Here we list 10 crystals that contain lanthanum together with their mean nearest-neighbour distance and density. The values are results of LDA calculations that we run in CP2K 2026.2.

| crystal | mean nearest-neighbour distance (Å) | density (g/cm³) |
|---|---|---|
| LaCuO3 (cubic perovskite) | 2.0596 | 7.55 |
| La3Ni2B2N3 (I4/mmm) | 2.0133 | 7.36 |
| LaAlO3 (R-3c) | 2.0048 | 6.73 |
| LaCu2Si2 (I4/mmm) | 2.5370 | 6.56 |
| LaScZnO4 (I4mm) | 1.9591 | 6.10 |
| LaYSc2O6 (I-42m) | 2.0989 | 5.63 |
| LaH2 (fluorite) | 2.4110 | 5.42 |
| LaYSc2O6 (Cm) | 2.0797 | 5.41 |
| LaAl2Ge2 (P-3m1) | 2.6350 | 5.23 |
| RbLaSi4 (C222_1) | 2.6369 | 4.11 |

LaCuO3 shows the highest density in the table, at 7.55 g/cm³, while RbLaSi4 has the lowest, at 4.11 g/cm³. Crystals with a larger mean nearest-neighbour distance mostly have a lower density. The tendency does not hold for LaCuO3 and LaScZnO4. With 2.0596 Å against 1.9591 Å, LaCuO3 has the larger mean nearest-neighbour distance, yet its density (7.55 g/cm³) is higher than that of LaScZnO4 (6.10 g/cm³). The mean nearest-neighbour distance of LaCuO3 (2.0596 Å) is close to that of LaYSc2O6 (Cm) (2.0797 Å), while their densities differ clearly: 7.55 g/cm³ against 5.41 g/cm³.

Whether all of these crystals can be made remains open, since calculations of this kind do not show it. Some exist only on paper.